## Calculated shear modulus and maximum zone-centre phonon frequency without LO shift of crystals that contain aluminium

For 10 crystals that contain aluminium, this entry gives shear modulus and maximum zone-centre phonon frequency without LO shift as obtained from LDA calculations in SIESTA.

| crystal | structure | shear modulus (GPa) | max. phonon at Γ, no LO shift (cm⁻¹) |
|---|---|---|---|
| ScAlN2 | P4/mmm | 191.28 | 654 |
| Sr2VAlO6 | Fm-3m | 131.36 | 834 |
| AlBAsN | R3m | 108.75 | 909 |
| Al2CuRh | Heusler | 60.53 | 325 |
| Al6Ni2Ru | P-3m1 | 49.43 | 328 |
| Al2AsP | R3m | 43.73 | 427 |
| AlGa2As3 | I-4m2 | 43.24 | 381 |
| Al2GaSb2As | P3m1 | 34.25 | 341 |
| AlGaAu | half-Heusler | 28.30 | 241 |
| InAlSb2 | P3m1 | 26.68 | 314 |

Crystals with a higher maximum zone-centre phonon frequency without LO shift tend to have a higher shear modulus as well. Compared with Al2CuRh, AlGa2As3 has a higher maximum zone-centre phonon frequency without LO shift, 381 cm⁻¹ against 325 cm⁻¹. Even so, its shear modulus of 43.24 GPa is lower than that of Al2CuRh, 60.53 GPa. In the comparison of AlBAsN with ScAlN2, too, the tendency does not hold. With 909 cm⁻¹, AlBAsN has the higher maximum zone-centre phonon frequency without LO shift of the two (ScAlN2: 654 cm⁻¹), yet its shear modulus of 108.75 GPa is lower than the 191.28 GPa found for ScAlN2. A mean shear modulus of 35.26 GPa holds for the 3 crystals that contain gallium. For the remaining crystals it is 87.39 GPa. The shear modulus ranges from 26.68 GPa for InAlSb2 to 191.28 GPa for ScAlN2.